## Computed density, volume per atom and minimum optical phonon frequency for crystals that contain silver

All entries are calculated values: the density, volume per atom and minimum optical phonon frequency of 17 crystals that contain silver, computed with PBEsol using VASP.

| crystal | density (g/cm³) | volume per atom (Å³) | min. optical phonon at Γ (cm⁻¹) |
|---|---|---|---|
| InAgO2 (P6_3/mmc) | 7.21 | 14.66 | 28.9 |
| Ag2AuBi (P-6m2) | 12.63 | 20.43 | 31.4 |
| MgAg6Cl8 (Fm-3m) | 4.97 | 21.28 | 32.0 |
| CsAgCl2 (Cmcm) | 4.53 | 28.56 | 32.2 |
| CsAgO (I4/mmm) | 5.41 | 26.29 | 34.3 |
| NbAg3Te3Se (R3m) | 6.03 | 30.25 | 38.8 |
| TiAlAg (P3m1) | 6.24 | 16.21 | 54.4 |
| CuAg (P3m1) | 10.02 | 14.20 | 56.5 |
| Ag2AuPd (Pmm2) | 13.38 | 16.11 | 67.2 |
| CdAg2Pb (Heusler) | 10.71 | 20.75 | 69.5 |
| GaCuAg (P3m1) | 9.07 | 14.72 | 70.8 |
| K2AgP (Cmcm) | 3.29 | 27.40 | 71.6 |
| RbAgF3 (cubic perovskite) | 5.11 | 16.27 | 72.2 |
| TiAlAg (P6_3/mmc) | 6.26 | 16.14 | 84.3 |
| YCdAg2 (Heusler) | 8.57 | 20.21 | 84.4 |
| Ag3Sn (Cu3Au type) | 10.11 | 18.16 | 89.4 |
| LiTiAg2 (Heusler) | 7.10 | 15.82 | 95.6 |

Within this set, the minimum optical phonon frequency gives no useful indication of the volume per atom.